Here are 11 crystals of space group I-42d with their heat capacity at 300 K and bulk modulus, calculated with PET-OMAD-S using UPET 0.3.1. Unlike the other columns, the mean atomic mass is simply worked out from the formula.

| crystal | isobaric heat capacity at 300 K (J/(K·mol of atoms)) | bulk modulus (GPa) | mean atomic mass (u) |
|---|---|---|---|
| CdGeAs2 | 23.6 | 58.67 | 83.72 |
| Cd2TeSe | 24.3 | 45.20 | 107.85 |
| CuInS2 | 23.0 | 72.54 | 60.62 |
| Be2TeSe | 20.4 | 67.66 | 56.15 |
| AlCuS2 | 21.8 | 87.40 | 38.66 |
| MgGeP2 | 21.9 | 67.19 | 39.72 |
| Ga2AsP | 22.7 | 70.99 | 61.34 |
| ZnSiAs2 | 22.6 | 71.16 | 60.83 |
| LiGaSe2 | 22.9 | 37.37 | 58.65 |
| CdSnAs2 | 23.9 | 53.95 | 95.24 |
| GaAgTe2 | 24.3 | 45.96 | 108.20 |

On average, the heat capacity at 300 K is 23.9 J/(K·mol of atoms) for the 3 crystals that contain cadmium and 22.4 J/(K·mol of atoms) for the others. There is a tendency for a higher heat capacity at 300 K to come with a higher mean atomic mass. Against this, CuInS2 has a higher heat capacity at 300 K than Ga2AsP (23.0 J/(K·mol of atoms) against 22.7 J/(K·mol of atoms)), while its mean atomic mass is lower: 60.62 u against 61.34 u.